**Change in volume per atom and maximum gap near the Fermi level of point defects in crystals that contain phosphorus**

Below are change in volume per atom and maximum gap near the Fermi level of 16 point defects in crystals that contain phosphorus. The values come from r2SCAN calculations run in the unnamed plane-wave code.

```
crystal    crystal structure                      defect  change in volume (%)  max. gap near the Fermi level (eV)
BP                  wurtzite                    6.25% Sn                 5.795                                 0.9
Cu2AgPS4              Pmn2_1  Pb-doped, cell of 32 atoms                 5.289                                 0.4
GaIn3P4                 Amm2                    12.5% Se                 3.245                                 0.6
CaP                    P-62m  Pb-doped, cell of 36 atoms                 2.481                                 0.2
B3P2N                 Cmc2_1   S-doped, cell of 48 atoms                 2.446                                 1.7
FePS                  P2_1/c  Ru-doped, cell of 36 atoms                 1.368                                 0.6
Cd2AsP3                   C2  In-doped, cell of 24 atoms                 1.325                                 0.6
AlP              zinc blende                    6.25% Br                 1.196                                 1.4
Na2Ge3P3                C2/m  Sn-doped, cell of 48 atoms                 1.014                                 1.0
Al2AsP                    Pm  Te-doped, cell of 48 atoms                 0.712                                 1.6
Ba3BPO3             P6_3/mmc  Si-doped, cell of 48 atoms                 0.422                                 1.4
Zn3P2               P4_2/nmc  Au-doped, cell of 40 atoms                 0.391                                 0.5
Al5SbAs3P                R3m  Ge-doped, cell of 40 atoms                 0.046                                 0.9
GaInAsP           I2_12_12_1                    12.5% Cd                −0.177                                 0.9
AlInB2P4                Amm2  Si-doped, cell of 32 atoms                −0.785                                 0.4
CdSnP2                 I-42d  Ge-doped, cell of 40 atoms                −1.234                                 0.8
```

In this set, change in volume per atom does not follow maximum gap near the Fermi level in any clear way. The largest maximum gap near the Fermi level in the table belongs to S-doped B3P2N (1.7 eV), the smallest to Pb-doped CaP (0.2 eV).